Computed mean nearest-neighbour distance and formation energy for a set of crystals of space group C2/m that contain platinum

For 13 crystals of space group C2/m that contain platinum, the mean nearest-neighbour distance and formation energy were calculated with r2SCAN, using VASP, and are listed below.

\begin{tabular}{lrr}
\hline
crystal & mean nearest-neighbour distance (Å) & formation energy (eV/atom) \\
\hline
ZrPtSn2S8 & 2.47 & -0.76 \\
ZrPt2SnS8 & 2.44 & -0.74 \\
TiPt2SnS8 & 2.42 & -0.68 \\
HfPtSn2Se8 & 2.60 & -0.67 \\
ZrPtSn2Se8 & 2.60 & -0.67 \\
TiPtSn2Se8 & 2.56 & -0.61 \\
ZrPtSn2Te8 & 2.81 & -0.38 \\
MgHf4Pt & 2.91 & -0.37 \\
PdPt3Si8 & 2.39 & -0.36 \\
Na4PtRuSb4 & 2.83 & -0.34 \\
Pd3PtSi8 & 2.40 & -0.24 \\
CuPt & 2.59 & -0.14 \\
Pt2W3Si4 & 2.58 & -0.01 \\
\hline
\end{tabular}

The mean nearest-neighbour distance is largest for MgHf4Pt, at 2.91 Å, and smallest for PdPt3Si8, at 2.39 Å. No consistent trend connects the mean nearest-neighbour distance with the formation energy here. The mean nearest-neighbour distance of TiPt2SnS8, 2.42 Å, is close to that of Pd3PtSi8, 2.40 Å. Their formation energies differ clearly: -0.68 eV/atom against -0.24 eV/atom.